What follows is a table of mean nearest-neighbour distance and surface energy for 8 films with (010) faces, computed with PET-OMat-S in UPET.

```
crystal          crystal structure    film  mean nearest-neighbour distance (Å)  surface energy (J/m²)
MgZnO2(010)                   Cmmm   3.9 Å                               1.9287                   2.96
TiTaAl2C4(010)                C2/m   6.2 Å                               2.0690                   2.39
FeCo(010)                     Cmmm   8.1 Å                               2.4175                   2.30
TiAlAs(010)                   Fdd2   6.7 Å                               2.6258                   1.36
TaNbCN(010)                   Pmm2  11.0 Å                               2.1663                   1.09
Ga3AlAs4(010)                   Cm   8.1 Å                               2.4574                   0.52
Sc2S3(010)                    C2/m  16.4 Å                               2.5239                   0.46
AlGaIn2Sb4(010)                 Cm   6.8 Å                               2.7384                   0.42
```

Of all entries, AlGaIn2Sb4(010) shows the largest mean nearest-neighbour distance, 2.7384 Å, and MgZnO2(010) the smallest, 1.9287 Å. Mostly, the crystals with a higher surface energy show a smaller mean nearest-neighbour distance. Not every crystal follows the trend. For TiAlAs(010) the surface energy is 1.36 J/m², higher than the 0.52 J/m² of Ga3AlAs4(010), and still its mean nearest-neighbour distance (2.6258 Å) is larger than that of Ga3AlAs4(010) (2.4574 Å).